Table of lattice parameter c and minimum direct gap for crystals of space group Cmmm that contain oxygen

For 7 crystals of space group Cmmm that contain oxygen, the lattice parameter c and minimum direct gap given here were calculated with optB88-vdW, using CP2K 2026.2.

| crystal | c (Å) | minimum direct gap (eV) |
|---|---|---|
| TiGeO4 | 2.9356 | 1.2 |
| HfSiO4 | 2.9739 | 2.0 |
| HfSnO4 | 3.2350 | 2.1 |
| SiGeO4 | 2.8161 | 2.6 |
| Ta2O5 | 3.8527 | 2.9 |
| ZrHf3O8 | 3.5775 | 3.5 |
| Mg5ZnO6 | 4.2745 | 3.6 |

Taken as a whole, the table shows a tendency for the minimum direct gap to be larger in crystals whose lattice parameter c is larger. For HfSiO4 (lattice parameter c 2.9739 Å, minimum direct gap 2.0 eV) and SiGeO4 (lattice parameter c 2.8161 Å, minimum direct gap 2.6 eV), the tendency fails: the larger lattice parameter c belongs to HfSiO4, yet its minimum direct gap is smaller. Of all entries, SiGeO4 has the smallest lattice parameter c at 2.8161 Å, and Mg5ZnO6 the largest at 4.2745 Å.